The table lists 6 crystals with the fcc structure with their density and lattice parameter a. All values were calculated with LDA in JDFTx.

```
crystal  density (g/cm³)  a (Å)
Cu                   9.8   3.51
Rh                  12.9   3.76
Pd                  12.6   3.83
Al                   2.9   3.96
Ag                  11.2   4.00
Pb                  12.0   4.86
```

There is no clear link between lattice parameter a and density in this table. Al has a lattice parameter a of 3.96 Å, and Ag one of 4.00 Å. That is nearly the same. Yet the density is 2.9 g/cm³ for Al and 11.2 g/cm³ for Ag.